Calculated density, mean nearest-neighbour distance and band gap of crystals that contain zinc

Listed here are 11 crystals that contain zinc with their density, mean nearest-neighbour distance and band gap, calculated with rev-vdW-DF2 in CP2K 2026.2.

| crystal | structure | density (g/cm³) | mean nearest-neighbour distance (Å) | band gap (eV) |
|---|---|---|---|---|
| Zn4SeS3 | P-43m | 4.35 | 2.37 | 1.59 |
| SrZn2P2 | P-3m1 | 4.49 | 2.59 | 0.72 |
| MgZn3Se4 | P-43m | 4.56 | 2.50 | 1.28 |
| ZnCu2SnSeS3 | P1 | 4.74 | 2.35 | 0.00 |
| Zn4Se3S | P-43m | 4.88 | 2.42 | 1.18 |
| ZnIn2Se4 | I-4 | 5.26 | 2.54 | 0.81 |
| Zn2AlAgTe4 | I-42m | 5.29 | 2.68 | 0.85 |
| ZnIn2Te4 | I-4 | 5.52 | 2.74 | 0.81 |
| Zn3Se2S | Immm | 5.80 | 2.60 | 0.00 |
| Zn2CdHgTe2Se2 | Pmm2 | 6.01 | 2.61 | 0.00 |
| ZnCdHg2Te4 | Pmm2 | 6.52 | 2.77 | 0.00 |

At 2.77 Å, the mean nearest-neighbour distance of ZnCdHg2Te4 is the largest in the set. The mean nearest-neighbour distance of ZnCu2SnSeS3 is the smallest, at 2.35 Å. In general, a higher density goes with a larger mean nearest-neighbour distance, with some exceptions. The tendency does not hold for Zn4Se3S and SrZn2P2. Although the density of Zn4Se3S is higher (4.88 g/cm³ against 4.49 g/cm³), its mean nearest-neighbour distance is smaller (2.42 Å against 2.59 Å).